Results for crystals that contain oxygen: maximum zone-centre phonon frequency without LO shift and heat capacity at 300 K

PBEsol calculations in Quantum ESPRESSO give the maximum zone-centre phonon frequency without LO shift and heat capacity at 300 K shown below for 11 crystals that contain oxygen.

| crystal | structure | max. phonon at Γ, no LO shift (cm⁻¹) | isobaric heat capacity at 300 K (J/(K·mol of atoms)) |
|---|---|---|---|
| Si3GeO8 | Cmmm | 904 | 15 |
| SiO2 | P4_32_12 | 1183 | 15 |
| In2Si2O7 | C2/m | 1126 | 17 |
| GeO2 | P4_12_12 | 909 | 18 |
| LiCoO2 | R-3m | 589 | 18 |
| SnO2 | rutile | 734 | 19 |
| LiNbO3 | R3c | 877 | 19 |
| CdTiO3 | R-3 | 676 | 20 |
| Ba2MgWO6 | Fm-3m | 807 | 20 |
| CdHgO2 | R-3m | 637 | 21 |
| BaO | P6_3/mmc | 259 | 23 |

Broadly, a crystal with a higher heat capacity at 300 K has a lower maximum zone-centre phonon frequency without LO shift. An exception: Ba2MgWO6 has the higher heat capacity at 300 K (20 J/(K·mol of atoms) against 18 J/(K·mol of atoms) for LiCoO2) but a higher maximum zone-centre phonon frequency without LO shift (807 cm⁻¹ against 589 cm⁻¹). For the 3 entries that contain silicon, the mean heat capacity at 300 K comes to 16 J/(K·mol of atoms), compared with 20 J/(K·mol of atoms) for the rest.